# Computed shear modulus, volume per atom and formation energy across crystals that contain gallium

This table gives the shear modulus, volume per atom and formation energy of 14 crystals that contain gallium as calculated with MACE-MPA-0 in MACE. Unlike the other columns, the mean atomic mass needs no calculation. It is fixed by the chemical formula.

```
crystal	shear modulus (GPa)	volume per atom (Å³)	mean atomic mass (u)	formation energy (eV/atom)
Al2GaInSb4 (Cm)	23.02	31.30	90.7	-0.15
Ga2Ni3Sb2 (C2/m)	28.77	17.24	79.9	-0.23
GaRu2P (P2_1)	75.09	13.75	75.7	-0.41
Ga4SbAs2P (Pmm2)	32.57	24.27	72.7	-0.30
LiGa2Cd (P2/m)	5.54	18.50	64.7	-0.13
ZnGaFe6 (P2/m)	61.27	12.45	58.8	0.01
GaFe5 (Cmmm)	76.19	12.16	58.2	-0.06
Al3Ga3As4P2 (Pmn2_1)	38.15	22.56	54.3	-0.45
GaInN2 (P3m1)	62.04	13.83	53.1	-0.19
Ga3In2N5 (R-3m)	95.60	10.98	50.9	0.12
Y2GaInO6 (R3)	54.71	13.20	45.8	-2.71
Al2GaBiO6 (R3)	79.60	10.55	42.9	-2.32
ScGaCu2O4 (P-31m)	47.25	12.33	38.2	-1.96
NbGaO4 (I-4m2)	46.65	12.71	37.8	-2.38
```

Of all crystals in the table, Ga3In2N5 has the highest shear modulus, at 95.60 GPa, and LiGa2Cd the lowest, at 5.54 GPa. Crystals with a larger volume per atom tend to have a lower shear modulus.

GaRu2P and ScGaCu2O4 go against this tendency: GaRu2P has the larger volume per atom (13.75 Å³ against 12.33 Å³), yet its shear modulus is higher, 75.09 GPa against 47.25 GPa. For the 3 crystals that contain antimony, the shear modulus averages 28.12 GPa. The others average 58.37 GPa.